The bulk modulus and density were calculated for 12 crystals of space group R3m. The method is PBE+D3(BJ). The program is VASP 6.6.1.

| crystal | bulk modulus (GPa) | density (g/cm³) |
|---|---|---|
| MgSiN2 | 161.28 | 3.1 |
| CdSiN2 | 146.32 | 5.7 |
| MoAsBr | 57.25 | 7.0 |
| Mo2TeSe2S | 55.81 | 7.0 |
| BiPTe2Se | 43.24 | 7.1 |
| BiAsTeSe2 | 42.67 | 7.1 |
| Sb2Te2Se | 42.16 | 6.5 |
| BiAsTe2Se | 41.99 | 7.2 |
| InBiTeSe2 | 37.16 | 7.1 |
| Cd2AsBr | 29.07 | 5.1 |
| CdSnS2 | 25.79 | 4.6 |
| CdPbTe2 | 17.41 | 6.4 |

No clear tendency connects the bulk modulus with the density in these crystals.